The following table reports calculated density of states near the Fermi level, volume per atom and density for 9 crystals of space group P6_3/mmc, obtained with PBEsol in Quantum ESPRESSO 7.5. The mean atomic mass is included for reference and is fixed by the formula, independent of the calculations.

```
crystal  mean atomic mass (u)  DOS within 0.2 eV of the Fermi level (states/eV per atom)  volume per atom (Å³)  density (g/cm³)
LiNbF3                  31.37                                                      1.227                 17.36            3.001
CrN                     33.00                                                      0.666                  7.81            7.014
ZrAlNi2                 58.90                                                      0.704                 14.24            6.866
MnCoGe                  62.17                                                      0.770                 11.75            8.787
Co3Ru                   69.47                                                      1.366                 10.93           10.556
La2Ge                  116.82                                                      1.402                 27.03            7.176
NiRe3                  154.33                                                      0.388                 13.43           19.076
Au2Sn                  170.88                                                      0.312                 19.76           14.357
Re                     186.21                                                      0.704                 14.55           21.253
```

For the majority of entries, a crystal whose density is higher than that of another also has a higher mean atomic mass. This trend is not without exceptions. CrN has a higher density than ZrAlNi2 (7.014 g/cm³ against 6.866 g/cm³), yet its mean atomic mass is lower (33.00 u against 58.90 u). The relation used throughout is that density is the mean atomic mass divided by the volume per atom, where a mass in u and a volume in Å³ give g/cm³ after multiplication by 1.6605. Of all entries, the density is highest for Re, at 21.253 g/cm³, and lowest for LiNbF3, at 3.001 g/cm³.